Computed Fermi velocity and density of states near the Fermi level for crystals that contain palladium

For 10 crystals that contain palladium, the Fermi velocity and density of states near the Fermi level were calculated with WC in Elk. The results are given in the following table. The calculations were performed on structures that had been relaxed beforehand with PBEsol. The mean atomic mass is not a calculated result. It follows directly from the chemical formula.

| crystal | structure | mean Fermi velocity (×10⁵ m/s) | DOS within 0.2 eV of the Fermi level (states/eV per atom) | mean atomic mass (u) |
|---|---|---|---|---|
| Pd3Pb | Cu3Au type | 2.235 | 0.32 | 131.6 |
| Li2AlPd | F-43m | 8.558 | 0.36 | 36.8 |
| Cu3Pd | Cu3Au type | 6.210 | 0.38 | 74.3 |
| Li2PdSb | F-43m | 8.083 | 0.31 | 60.5 |
| Li2GaPd | F-43m | 8.654 | 0.36 | 47.5 |
| Li2InPd | F-43m | 8.933 | 0.37 | 58.8 |
| NiPd2Sn | P4/mmm | 1.749 | 0.46 | 97.6 |
| PdIrSi2 | Pmm2 | 5.636 | 0.29 | 88.7 |
| MgPd | P4/mmm | 8.308 | 0.28 | 65.4 |
| HfPdSn | half-Heusler | 5.640 | 0.70 | 134.5 |

The Fermi velocity ranges from 1.749 ×10⁵ m/s for NiPd2Sn to 8.933 ×10⁵ m/s for Li2InPd. In general, crystals with a higher Fermi velocity have a lower mean atomic mass, although the relation is not strict. One exception is Li2InPd, compared with Li2AlPd. Although the Fermi velocity of Li2InPd is higher (8.933 ×10⁵ m/s against 8.558 ×10⁵ m/s), its mean atomic mass (58.8 u) is higher than that of Li2AlPd (36.8 u). A second exception is given by HfPdSn and NiPd2Sn. Of the two, the higher Fermi velocity belongs to HfPdSn (5.640 ×10⁵ m/s, against 1.749 ×10⁵ m/s for NiPd2Sn), while its mean atomic mass of 134.5 u is nonetheless higher than the 97.6 u of NiPd2Sn. Going down the group for the one changing element, the Fermi velocity increases consistently: Li2AlPd 8.558 ×10⁵ m/s, Li2GaPd 8.654 ×10⁵ m/s, Li2InPd 8.933 ×10⁵ m/s. A close match in Fermi velocity does not imply a close match in mean atomic mass. The Fermi velocity of PdIrSi2 is 5.636 ×10⁵ m/s and that of HfPdSn is 5.640 ×10⁵ m/s, while the corresponding mean atomic masses are 88.7 u and 134.5 u. Averaged over the 4 crystals that contain lithium, the Fermi velocity is 8.557 ×10⁵ m/s. For the others, the average is 4.963 ×10⁵ m/s.